## Computed density, mean nearest-neighbour distance and Poisson's ratio for crystals of space group Pmm2

This table gives calculated density, mean nearest-neighbour distance and Poisson's ratio for 7 crystals of space group Pmm2. The calculations used PBEsol and were run in VASP 6.6.1. As a quantity determined by the formula, the mean atomic mass is not among the calculated results.

```
crystal     density (g/cm³)  mean nearest-neighbour distance (Å)  mean atomic mass (u)  Poisson's ratio
Ta2NbVC4             10.937                                2.166                  69.2           0.2205
InCuSeS               5.363                                2.369                  72.3           0.3452
Zn4TeSeS2             5.012                                2.403                  66.5           0.3076
GaIn3As3N             5.856                                2.415                  81.6           0.3124
Ni3Ir                13.297                                2.507                  92.1           0.3335
AlGa3BiSb3            5.705                                2.663                 101.3           0.2712
AlGaIn2Sb4            5.332                                2.707                 101.7           0.2756
```

A trend linking the Poisson's ratio to the mean nearest-neighbour distance cannot be discerned among these values. Values of the Poisson's ratio extend from 0.3452 in the case of InCuSeS to 0.2205 in the case of Ta2NbVC4.